## Aluminium-doped crystals that contain gallium, with distance to the site's neighbours and substitution energy

Listed: distance to the site's neighbours and substitution energy of 9 aluminium-doped crystals that contain gallium, computed with MACE-MPA-0 in MACE.

```
crystal,crystal structure,defect,mean distance to neighbours (Å),substitution energy (eV)
Ga,Cmce,"Al-doped, cell of 32 atoms",2.723,0.14
YZnGaO4,R3m,"Al-doped, cell of 28 atoms",1.827,-3.05
Ga2InAu2,P6_3/mmc,"Al-doped, cell of 30 atoms",2.742,-0.05
GaAg3,Cu3Au type,"Al-doped, cell of 32 atoms",2.900,-0.13
GaAgTe2,I-42d,"Al-doped, cell of 32 atoms",2.661,-0.30
Ga2CuSiN4,P-6m2,"Al-doped, cell of 32 atoms",1.996,-0.47
ScGaIn2O6,R3,"Al-doped, cell of 40 atoms",1.980,-2.73
GaFe3,Cu3Au type,"Al-doped, −0.75% biaxial strain in the (001) plane, cell of 32 atoms",2.577,-0.31
ScGaN2,R-3m,"Al-doped, +1% biaxial strain in the (0001) plane, cell of 28 atoms",2.126,-2.15
```

The highest substitution energy is found for Al-doped Ga (0.14 eV), the lowest for Al-doped YZnGaO4 (-3.05 eV). Where the substitution energy is higher, the distance to the site's neighbours is usually larger as well. Compare Al-doped Ga (substitution energy 0.14 eV, distance to the site's neighbours 2.723 Å) with Al-doped GaAg3 (substitution energy -0.13 eV, distance to the site's neighbours 2.900 Å). Al-doped Ga has the higher substitution energy, yet the smaller distance to the site's neighbours.